## Computed effective hole mass and minimum direct gap of selected crystals that contain lead

Calculations with AM05 in VASP provided the effective hole mass and minimum direct gap of the 11 crystals that contain lead in the table. Atomic positions and cell parameters were taken from earlier relaxations with PBEsol.

```
crystal	structure	hole mass (mₑ)	minimum direct gap (eV)
ZrTiPb2O6	P4mm	0.5	2.061
CdPb2Te3	C2	0.3	1.030
TlPbI2Br	P2_1/m	0.4	1.752
Si4PbC5	I-4	0.5	2.322
CdPbSe2	Cm	0.7	1.335
Hf2SnPb3O9	P4/mmm	1.7	2.505
TlPbI2Br	P4/mmm	0.1	1.140
ZrTi2Pb3O9	Cmmm	0.5	2.082
TiSnPb2O6	P4mm	0.6	2.278
MgPb2Se2S	Cmc2_1	0.2	1.064
TiSnPb2O6	R3m	0.7	2.704
```

Among the listed crystals, the effective hole mass is largest for Hf2SnPb3O9 (1.7 mₑ) and smallest for TlPbI2Br (P4/mmm) (0.1 mₑ). A larger effective hole mass is mostly accompanied by a larger minimum direct gap in this table. An exception is CdPbSe2: its effective hole mass is larger than that of Si4PbC5 (0.7 mₑ against 0.5 mₑ), yet its minimum direct gap is smaller (1.335 eV against 2.322 eV). The 3 crystals that contain tin have a mean effective hole mass of 1.0 mₑ, compared with 0.4 mₑ for the others.